### Computed band gap, lattice parameter a and density of crystals of space group P6_422

The following table gives calculated band gap, lattice parameter a and density for 7 crystals of space group P6_422. The calculations used LAK as implemented in VASP.

| crystal | band gap (eV) | a (Å) | density (g/cm³) |
|---|---|---|---|
| SnO2 | 2.6 | 6.01 | 3.6 |
| GeO2 | 3.9 | 5.41 | 3.5 |
| SiO2 | 6.0 | 5.05 | 2.4 |
| TaIr2 | 0.0 | 4.91 | 19.5 |
| TaRu2 | 0.0 | 4.90 | 13.3 |
| ZnTe | 1.0 | 4.39 | 5.8 |
| CO2 | 7.1 | 4.26 | 3.0 |

- On the whole, the density falls as the band gap rises, though the trend admits exceptions.
- Take CO2 and SiO2. The band gap of CO2 is larger, 7.1 eV against 6.0 eV, but its density, 3.0 g/cm³, is higher than that of SiO2, 2.4 g/cm³.
- TaIr2 shows the highest density in the table (19.5 g/cm³), while SiO2 shows the lowest density (2.4 g/cm³).
- A mean density of 3.1 g/cm³ applies to the 4 crystals that contain oxygen, while the rest average 12.9 g/cm³.